### Computed elastic constant C11, maximum zone-centre phonon frequency without LO shift, shear modulus and elastic constant C33 for crystals that contain gallium

The table lists the elastic constant C11, maximum zone-centre phonon frequency without LO shift, shear modulus and elastic constant C33 of 11 crystals that contain gallium. All values come from calculations with PET-OMat-S+D3(BJ) in UPET 0.3.1.

<table>
<tr><th>crystal</th><th>C11 (GPa)</th><th>max. phonon at Γ, no LO shift (cm⁻¹)</th><th>shear modulus (GPa)</th><th>C33 (GPa)</th></tr>
<tr><td>AlGa2BN4 (P-42m)</td><td>358</td><td>751.17</td><td>141.2</td><td>322</td></tr>
<tr><td>TaGaC2 (P6_3mc)</td><td>263</td><td>798.31</td><td>52.2</td><td>242</td></tr>
<tr><td>Al6GaSbAs6 (R3m)</td><td>123</td><td>385.34</td><td>37.5</td><td>136</td></tr>
<tr><td>AlGa2SbAs2 (I-4m2)</td><td>115</td><td>358.57</td><td>34.6</td><td>89</td></tr>
<tr><td>Al2Ga4Sb3As3 (P3m1)</td><td>108</td><td>331.08</td><td>32.3</td><td>116</td></tr>
<tr><td>Ga7Sb3As4 (R3m)</td><td>104</td><td>261.58</td><td>32.4</td><td>116</td></tr>
<tr><td>Al2Ga2InSb5 (R3m)</td><td>88</td><td>324.58</td><td>25.7</td><td>97</td></tr>
<tr><td>Ga4TeSe2S (R3m)</td><td>85</td><td>306.00</td><td>18.7</td><td>37</td></tr>
<tr><td>GaInSeS (P-6m2)</td><td>79</td><td>315.61</td><td>16.2</td><td>37</td></tr>
<tr><td>Ga2CdPbAs4 (I-42m)</td><td>73</td><td>236.18</td><td>24.4</td><td>81</td></tr>
<tr><td>ScGaCl6 (R3)</td><td>47</td><td>331.36</td><td>8.7</td><td>22</td></tr>
</table>

The shear modulus ranges from 8.7 GPa for ScGaCl6 to 141.2 GPa for AlGa2BN4. As a rule, the elastic constant C11 is higher where the shear modulus is higher, with some exceptions. Compared with Al2Ga4Sb3As3, Ga7Sb3As4 has a higher shear modulus (32.4 GPa against 32.3 GPa) and still an elastic constant C11 that is lower (104 GPa against 108 GPa).